Elastic constant C33, elastic constant C12 and shear modulus for a set of crystals of space group R3m

Below are the elastic constant C33, elastic constant C12 and shear modulus of 17 crystals of space group R3m. All values come from calculations with SevenNet-l3i5+D3(BJ) in SevenNet 0.13.0.

\begin{tabular}{lrrr}
\hline
crystal & C33 (GPa) & C12 (GPa) & shear modulus (GPa) \\
\hline
ZnSiN2 & 386.18 & 134 & 85.57 \\
AlInO3 & 303.57 & 155 & 82.30 \\
InBPN & 251.55 & 144 & 36.12 \\
ScZn3GaO6 & 250.27 & 164 & 38.41 \\
MgScGaO4 & 234.92 & 127 & 62.83 \\
ScZnInO4 & 214.24 & 141 & 49.59 \\
LuScO3 & 204.94 & 146 & 60.84 \\
ZrHfPb2O6 & 186.80 & 95 & 56.61 \\
In5AsP4 & 114.40 & 45 & 33.54 \\
Ga3In4As7 & 98.28 & 40 & 24.48 \\
Mg4Cd3Se3S4 & 82.61 & 44 & 14.01 \\
Zn2PI & 64.00 & 41 & 14.85 \\
Sb2Te2S & 53.62 & 42 & 16.92 \\
BiSbS3 & 45.94 & 33 & 20.35 \\
Cs2GeI3Cl3 & 20.65 & 11 & 4.83 \\
Cs2PbI3Cl3 & 20.42 & 11 & 3.88 \\
CsKSI3Br3 & 18.94 & 12 & 2.57 \\
\hline
\end{tabular}

On the whole, the shear modulus and the elastic constant C33 rise together: where the shear modulus is higher, the elastic constant C33 is mostly higher too. Not every pair follows the tendency. LuScO3 has the higher shear modulus (60.84 GPa, compared with 36.12 GPa for InBPN), yet its elastic constant C33 is lower (204.94 GPa, compared with 251.55 GPa). The comparison of BiSbS3 with Mg4Cd3Se3S4 shows the same kind of departure. Although BiSbS3 has a higher shear modulus than Mg4Cd3Se3S4 (20.35 GPa versus 14.01 GPa), its elastic constant C33 is lower, 45.94 GPa as opposed to 82.61 GPa. If we take only the 3 crystals that contain caesium, the mean shear modulus is 3.76 GPa. The crystals outside this group give a mean of 42.60 GPa. No crystal in the table has a shear modulus above that of ZnSiN2, which is 85.57 GPa, and none has one below that of CsKSI3Br3, which is 2.57 GPa.